**Crystals that contain oxygen and their band gap and volume per atom**

Each row of the table is one of 13 crystals that contain oxygen. The columns give the band gap and volume per atom. These are results of r2SCAN calculations in VASP 6.6.1.

| crystal | structure | band gap (eV) | volume per atom (Å³) |
|---|---|---|---|
| LuScO3 | R3c | 5.00 | 12.6 |
| ZrSnO4 | I4_1md | 2.99 | 12.6 |
| Nb2SnPb3O9 | Pm | 2.27 | 15.6 |
| MgZn3O4 | Cmmm | 1.98 | 9.7 |
| Ca2NiWO6 | I4/m | 1.88 | 11.5 |
| Ba2TaGaO6 | P4/mmm | 1.58 | 13.3 |
| Tl3Cu5O4 | C2 | 1.05 | 18.1 |
| Sr3Ni2O5 | Immm | 0.00 | 13.6 |
| SrMn3O4 | P4/mmm | 0.00 | 13.7 |
| ScTiO3 | R3m | 0.00 | 12.0 |
| Hf4C3O | R-3m | 0.00 | 12.3 |
| SrCaRu2O6 | Imm2 | 0.00 | 11.9 |
| Zn3Hg3Te5O | P3m1 | 0.00 | 29.1 |

Split the table into two groups. The 3 crystals that contain strontium have a mean band gap of 0.00 eV. The rest have a mean of 1.68 eV. Compare the band gap with the volume per atom. No clear pattern appears.